**Computed lattice parameter a, band gap and density for a set of crystals of space group P4/nmm**

We calculated the lattice parameter a, band gap and density of 11 crystals of space group P4/nmm with r2SCAN+D3(BJ), using GPAW 26.7.0, and collect the results in the table below.

```
crystal   a (Å)  band gap (eV)  density (g/cm³)
ZrSiTe   3.6621           0.00            6.153
SnO      3.7881           0.00            6.538
CuSe     3.7445           0.00            6.325
BaCuTeF  4.4007           1.19            6.391
LiBeAs   3.7180           1.41            3.556
PbO      3.9702           1.54            9.278
ZnSe     4.0631           2.07            5.475
BiClO    3.8868           2.98            7.744
CsKS     5.0644           2.98            3.219
CsNaS    4.7651           3.05            3.516
RbLiSe   4.5698           3.07            3.667
```

For the majority of entries, a crystal whose lattice parameter a is larger than that of another also has a larger band gap. For BaCuTeF and BiClO the trend is reversed: BaCuTeF has the larger lattice parameter a of the two (4.4007 Å against 3.8868 Å), while its band gap is smaller (1.19 eV against 2.98 eV). Another deviation is found when SnO is compared with LiBeAs. The larger lattice parameter a belongs to SnO (3.7881 Å, compared with 3.7180 Å for LiBeAs), but the band gap of SnO, 0.00 eV, is smaller than that of LiBeAs, 1.41 eV. Although the lattice parameter a is almost identical for ZrSiTe (3.6621 Å) and LiBeAs (3.7180 Å), the band gap differs markedly, at 0.00 eV and 1.41 eV, respectively.